Each row of the table is one of 7 point defects in crystals that contain platinum. The columns give the substitution energy, distance to the site's neighbours and change in volume per atom. All entries were obtained with SevenNet-0 in SevenNet 0.13.0.

```
crystal	crystal structure	defect	substitution energy (eV)	mean distance to neighbours (Å)	change in volume (%)
Al2Pt	antifluorite	Mn-doped, cell of 24 atoms	2.42	2.507	-1.030
BaPtSi3	I4mm	Co-doped, cell of 25 atoms	1.21	2.316	-1.634
Al3NiPt	P3m1	Mn-doped, cell of 30 atoms	0.95	2.625	0.275
Al3Pt2	P-3m1	Ga-doped, cell of 30 atoms	0.68	2.648	0.484
VPt3	I4/mmm	Pd-doped, cell of 32 atoms	0.18	2.769	-0.137
Pt	fcc	Bi-doped, cell of 27 atoms	0.07	2.919	2.127
SrPt3P	P4/nmm	Pd-doped, cell of 30 atoms	-0.09	2.430	0.213
```

The distance to the site's neighbours and the change in volume per atom tend to rise together. This holds for most, though not necessarily all, entries. Pd-doped VPt3 does not fit this pattern when set beside Mn-doped Al3NiPt. Its distance to the site's neighbours is larger, 2.769 Å against 2.625 Å. Its change in volume per atom is smaller, -0.137 % against 0.275 %. Bi-doped Pt has the largest distance to the site's neighbours of the table, 2.919 Å. Co-doped BaPtSi3 has the smallest, 2.316 Å. Each defect is neutral. Its energy counts exchanged atoms against the pure elements.